The following table presents calculated values of the band gap, mean nearest-neighbour distance and density for 11 crystals that contain mercury. The calculations were performed in SIESTA 5.4.2 with PBEsol+D3. Unlike the other columns, the mean atomic mass is not calculated but is determined by the formula alone.

```json
[
  {"crystal": "Cu2HgSiSe2S2 (Fmm2)", "band gap (eV)": 0.59, "mean atomic mass (u)": 72, "mean nearest-neighbour distance (Å)": 2.2734, "density (g/cm³)": 5.9},
  {"crystal": "Mg2HgSe2S (I-4m2)", "band gap (eV)": 1.27, "mean atomic mass (u)": 73, "mean nearest-neighbour distance (Å)": 2.5176, "density (g/cm³)": 4.8},
  {"crystal": "Cd5HgSeS5 (P31m)", "band gap (eV)": 0.95, "mean atomic mass (u)": 83, "mean nearest-neighbour distance (Å)": 2.5148, "density (g/cm³)": 5.6},
  {"crystal": "Cd2HgSe2S (I-4m2)", "band gap (eV)": 0.25, "mean atomic mass (u)": 103, "mean nearest-neighbour distance (Å)": 2.5665, "density (g/cm³)": 6.4},
  {"crystal": "In2HgSe4 (I-4)", "band gap (eV)": 0.49, "mean atomic mass (u)": 107, "mean nearest-neighbour distance (Å)": 2.6169, "density (g/cm³)": 6.5},
  {"crystal": "Al2HgTe4 (I-4)", "band gap (eV)": 1.26, "mean atomic mass (u)": 109, "mean nearest-neighbour distance (Å)": 2.6560, "density (g/cm³)": 5.9},
  {"crystal": "AlInHgTe4 (I-4)", "band gap (eV)": 0.98, "mean atomic mass (u)": 122, "mean nearest-neighbour distance (Å)": 2.6842, "density (g/cm³)": 6.3},
  {"crystal": "CdHg2Se3 (Cm)", "band gap (eV)": 0.00, "mean atomic mass (u)": 125, "mean nearest-neighbour distance (Å)": 2.6218, "density (g/cm³)": 7.4},
  {"crystal": "Hg5Se2S3 (R3m)", "band gap (eV)": 0.00, "mean atomic mass (u)": 126, "mean nearest-neighbour distance (Å)": 2.5667, "density (g/cm³)": 7.9},
  {"crystal": "Hg2SeS (P3m1)", "band gap (eV)": 0.00, "mean atomic mass (u)": 128, "mean nearest-neighbour distance (Å)": 2.5781, "density (g/cm³)": 7.9},
  {"crystal": "Hg5TeSe4 (I-4m2)", "band gap (eV)": 0.00, "mean atomic mass (u)": 145, "mean nearest-neighbour distance (Å)": 2.6745, "density (g/cm³)": 8.0}
]
```

Of the crystals in the table, AlInHgTe4 has the largest mean nearest-neighbour distance (2.6842 Å) and Cu2HgSiSe2S2 the smallest (2.2734 Å). The mean atomic mass and the mean nearest-neighbour distance tend to increase together: crystals with a higher mean atomic mass mostly show a larger mean nearest-neighbour distance.

Hg5Se2S3 departs from this tendency: its mean atomic mass is higher than that of Al2HgTe4 (126 u against 109 u), yet its mean nearest-neighbour distance is smaller (2.5667 Å against 2.6560 Å). A further exception is found for Hg2SeS and AlInHgTe4. Although Hg2SeS has the higher mean atomic mass (128 u against 122 u), its mean nearest-neighbour distance of 2.5781 Å is smaller than that of AlInHgTe4, which is 2.6842 Å.